This table gives density, mean nearest-neighbour distance, minimum direct gap and formation energy for 9 crystals of space group Imm2 that contain oxygen, all values calculated with PBE+D3(BJ) in VASP 6.6.1.

| crystal | density (g/cm³) | mean nearest-neighbour distance (Å) | minimum direct gap (eV) | formation energy (eV/atom) |
|---|---|---|---|---|
| Ag2Bi2SO3 | 8.18 | 2.297 | 0.5 | −0.5907 |
| Cd3Pb5O8 | 8.18 | 2.273 | 1.4 | −0.9772 |
| Cd3Sn5O8 | 6.39 | 2.212 | 0.3 | −1.1174 |
| Na2Bi2SO3 | 5.74 | 2.357 | 1.6 | −1.1880 |
| Li2Bi2SO3 | 5.69 | 2.251 | 1.8 | −1.2422 |
| GeSb2O5 | 5.16 | 1.929 | 1.0 | −0.9741 |
| SiSb2O5 | 4.81 | 1.864 | 1.2 | −1.3688 |
| As2CO5 | 4.32 | 1.635 | 0.8 | −0.9026 |
| LiS2ClO2 | 1.85 | 1.754 | 2.1 | 0.1463 |

Mean nearest-neighbour distance and density tend to rise together, a larger mean nearest-neighbour distance mostly going with a higher density. Na2Bi2SO3 departs from this: its mean nearest-neighbour distance is larger than that of Cd3Pb5O8 (2.357 Å against 2.273 Å), yet its density is lower (5.74 g/cm³ against 8.18 g/cm³).